## Exercise: volume per atom and density for crystals of two elements

This exercise uses 19 crystals of two elements. Their volume per atom and density come from calculations with PBE in VASP. Unlike the other values, the mean atomic mass follows directly from the formula.

```
crystal           volume per atom (Å³)  mean atomic mass (u)  density (g/cm³)
KI (Imm2)                        46.27                  83.0              3.0
HfTe4 (Pm-3m)                    35.78                 137.8              6.4
Sr3B (Fm-3m)                     33.04                  68.4              3.4
Al6O (Im-3)                      25.17                  25.4              1.7
CaSe (CsCl type)                 24.42                  59.5              4.0
InP (Pmma)                       24.42                  72.9              5.0
PtSn2 (fluorite)                 23.43                 144.2             10.2
NdMo (WC type)                   22.69                 120.1              8.8
PbO (Pnma)                       21.01                 111.6              8.8
Ga2P (F-43m)                     20.66                  56.8              4.6
SrCo2 (P6/mmm)                   20.48                  68.5              5.6
Ta2W (P-3m1)                     17.96                 181.9             16.8
Ti4C (P-43m)                     16.60                  40.7              4.1
Si5Ge (Cmmm)                     15.43                  35.5              3.8
TaSi3 (P4/mmm)                   14.96                  66.3              7.4
CaO (P1)                         14.21                  28.0              3.3
Ti3H2 (I4/mmm)                   11.46                  29.1              4.2
Si2N (Cmmm)                      11.36                  23.4              3.4
Li2O (I4/mmm)                     8.21                  10.0              2.0
```

Crystals with a higher density mostly have a higher mean atomic mass as well. Ti3H2 has a higher density than KI (4.2 g/cm³ against 3.0 g/cm³). Yet its mean atomic mass is lower: 29.1 u against 83.0 u. Density equals mean atomic mass divided by volume per atom. For KI the volume per atom is 46.27 Å³. For Ti3H2 it is 11.46 Å³. This difference outweighs the heavier atoms of KI, and so KI is less dense. Of all the crystals, Ta2W has the highest density. It is 16.8 g/cm³. At the other end stands Al6O, with 1.7 g/cm³.

The volumes here come from PBE. They are usually slightly larger than measured, so the densities are slightly low.